This brief covers 15 crystals of space group R-3m that contain boron. The mean nearest-neighbour distance and density in the table come from my PBEsol calculations in GPAW 26.7.0. Mean atomic masses come from the chemical formulas and are not part of the computed results.

```
crystal  mean nearest-neighbour distance (Å)  mean atomic mass (u)  density (g/cm³)
WB2                                   1.9312                    68           12.556
Hf2BO                                 2.3204                    96           12.531
LuHf2B6                               2.0511                    66           10.915
MgHf2B6                               2.0256                    50            8.457
MoB2                                  1.9284                    39            7.228
Y2HfB6                                2.0856                    47            7.025
BSb                                   2.0005                    66            6.088
MnB2                                  1.8543                    26            5.648
BAs                                   1.9065                    43            5.164
ZnB12C2                               1.6673                    15            3.160
BP                                    1.8607                    21            2.985
B6O                                   1.5739                    12            2.636
MgB12C2                               1.6724                    12            2.566
B                                     1.7198                    11            2.516
BeB12C2                               1.6332                    11            2.439
```

I see a tendency for a larger mean nearest-neighbour distance to go with a higher mean atomic mass. It is not without exceptions. Compare Y2HfB6 with WB2: Y2HfB6 has the larger mean nearest-neighbour distance (2.0856 Å versus 1.9312 Å), but a mean atomic mass (47 u) that is lower than that of WB2 (68 u). I see a steady rise of the mean nearest-neighbour distance in the series BP 1.8607 Å, BAs 1.9065 Å, BSb 2.0005 Å, where one element moves down its group. The mean nearest-neighbour distance is largest for Hf2BO and smallest for B6O, at 2.3204 Å and 1.5739 Å respectively.